The table covers 7 crystals of three elements. Each row gives volume per atom, minimum optical phonon frequency and shear modulus as calculated with MACE-MPA-0, using MACE.

| crystal | structure | volume per atom (Å³) | min. optical phonon at Γ (cm⁻¹) | shear modulus (GPa) |
|---|---|---|---|---|
| Al4Pt3Rh | R3 | 14.489 | 86.51 | 81.20 |
| YAl3N4 | Cmmm | 10.135 | 120.29 | 137.13 |
| Si5GePb2 | Cm | 25.275 | 43.33 | 15.72 |
| Mn2PCl | P-6m2 | 16.384 | 76.99 | 12.02 |
| FeAuPd6 | P4/mmm | 15.409 | 87.20 | 56.39 |
| MgZn2P2 | P-3m1 | 17.901 | 94.49 | 29.84 |
| FeCo2Sn3 | Cmmm | 17.248 | 70.23 | 62.59 |

The shear modulus ranges from 12.02 GPa for Mn2PCl up to 137.13 GPa for YAl3N4. The shear modulus and the volume per atom mostly run against each other. A higher shear modulus usually comes with a smaller volume per atom. Against this tendency, MgZn2P2 has a higher shear modulus than Mn2PCl (29.84 GPa against 12.02 GPa) and yet a larger volume per atom (17.901 Å³ against 16.384 Å³).